Crystals with the zinc-blende structure that contain nitrogen: density and volume per atom

This brief covers 6 crystals with the zinc-blende structure that contain nitrogen. The density and volume per atom in the table come from my r2SCAN calculations in the unnamed plane-wave code. I took the mean atomic mass from the formula, not from the calculations.

| crystal | mean atomic mass (u) | density (g/cm³) | volume per atom (Å³) |
|---|---|---|---|
| TaN | 97.48 | 12.2 | 13.3 |
| HfN | 96.25 | 10.9 | 14.6 |
| InN | 64.41 | 6.8 | 15.6 |
| GaN | 41.87 | 6.1 | 11.4 |
| AlN | 20.49 | 3.3 | 10.4 |
| BN | 12.41 | 3.5 | 5.9 |

InN has the largest volume per atom here (15.6 Å³), while BN has the smallest (5.9 Å³). Crystals with a larger volume per atom mostly have a higher mean atomic mass as well, though not in every case. InN and TaN do not fit the tendency. With 15.6 Å³ against 13.3 Å³, InN has the larger volume per atom, while its mean atomic mass of 64.41 u is lower than the 97.48 u of TaN. The series BN 5.9 Å³, AlN 10.4 Å³, GaN 11.4 Å³, InN 15.6 Å³ varies a single element down its group. The volume per atom rises throughout.